## Computed refractive index and volume per atom of crystals that contain oxygen

The following 6 crystals that contain oxygen were calculated with PBEsol. The program was Quantum ESPRESSO. The table shows their refractive index and volume per atom.

```
crystal    structure  long-wavelength refractive index  volume per atom (Å³)
AlCoO3           R-3                               2.7                 8.517
TiO2            Pbca                               2.7                10.604
MgHfIn2O6      P-3m1                               2.2                12.555
CaMgC2O6         R-3                               1.7                10.626
KAlSiO4         P31c                               1.6                14.425
KSrCO3F        P-6m2                               1.5                15.791
```

An inverse trend is visible. Crystals with a higher refractive index mostly show a smaller volume per atom. MgHfIn2O6 is an exception. Its refractive index is higher than that of CaMgC2O6 (2.2 against 1.7). Yet its volume per atom, 12.555 Å³, is larger than that of CaMgC2O6, 10.626 Å³. The volume per atom reaches its maximum for KSrCO3F and its minimum for AlCoO3. The two values are 15.791 Å³ and 8.517 Å³.